The table below lists 19 films that contain ruthenium with their density of states near the Fermi level and mean nearest-neighbour distance. All values were calculated with PBE in VASP.

<table>
<tr><th>crystal</th><th>crystal structure</th><th>film</th><th>DOS within 0.2 eV of the Fermi level (states/eV per atom)</th><th>mean nearest-neighbour distance (Å)</th></tr>
<tr><td>NiPdRuSi6(100)</td><td>I4mm</td><td>7.8 Å</td><td>0.3</td><td>2.370</td></tr>
<tr><td>IrRuSi4(11-20)</td><td>R-3m</td><td>6.0 Å</td><td>0.5</td><td>2.410</td></tr>
<tr><td>MgRuN2(11-20)</td><td>R3m</td><td>6.5 Å</td><td>0.5</td><td>1.900</td></tr>
<tr><td>HfRu(110)</td><td>CsCl type</td><td>13.8 Å</td><td>0.5</td><td>2.753</td></tr>
<tr><td>TiRu(110)</td><td>CsCl type</td><td>13.1 Å</td><td>0.6</td><td>2.617</td></tr>
<tr><td>LaPdRuSn2(100)</td><td>I-4m2</td><td>8.9 Å</td><td>0.7</td><td>2.676</td></tr>
<tr><td>TiRuSi(001)</td><td>Pnma</td><td>10.9 Å</td><td>0.9</td><td>2.449</td></tr>
<tr><td>AgRu(11-20)</td><td>WC type</td><td>8.1 Å</td><td>1.1</td><td>2.554</td></tr>
<tr><td>TiTaNiRu(110)</td><td>–</td><td>9 Å, Ni at the surface</td><td>1.1</td><td>2.552</td></tr>
<tr><td>IrRu(10-11)</td><td>R-3m</td><td>7.0 Å</td><td>1.1</td><td>2.615</td></tr>
<tr><td>Ti2RuRe(110)</td><td>Heusler</td><td>4.4 Å</td><td>1.2</td><td>2.542</td></tr>
<tr><td>Fe2Ni5Ru3(110)</td><td>–</td><td>9 Å, Fe at the surface</td><td>1.3</td><td>2.508</td></tr>
<tr><td>NiAgRu2(101)</td><td>–</td><td>8 Å, Ag at the surface</td><td>1.4</td><td>2.553</td></tr>
<tr><td>RhRu2(0001)</td><td>CdI2 type</td><td>13.2 Å</td><td>1.4</td><td>2.647</td></tr>
<tr><td>NiRu(101)</td><td>P4/mmm</td><td>17.0 Å</td><td>1.5</td><td>2.544</td></tr>
<tr><td>ErNiRuSi2(100)</td><td>I-4m2</td><td>4.0 Å</td><td>1.5</td><td>2.411</td></tr>
<tr><td>AlCo2Ru2(001)</td><td>–</td><td>7 Å, Co at the surface</td><td>1.5</td><td>2.541</td></tr>
<tr><td>CoRu2Sn(110)</td><td>Heusler</td><td>4.4 Å</td><td>1.6</td><td>2.512</td></tr>
<tr><td>CoIrRu(100)</td><td>Imm2</td><td>4.0 Å</td><td>1.6</td><td>2.467</td></tr>
</table>

For these crystals, the density of states near the Fermi level and the mean nearest-neighbour distance appear to be unrelated.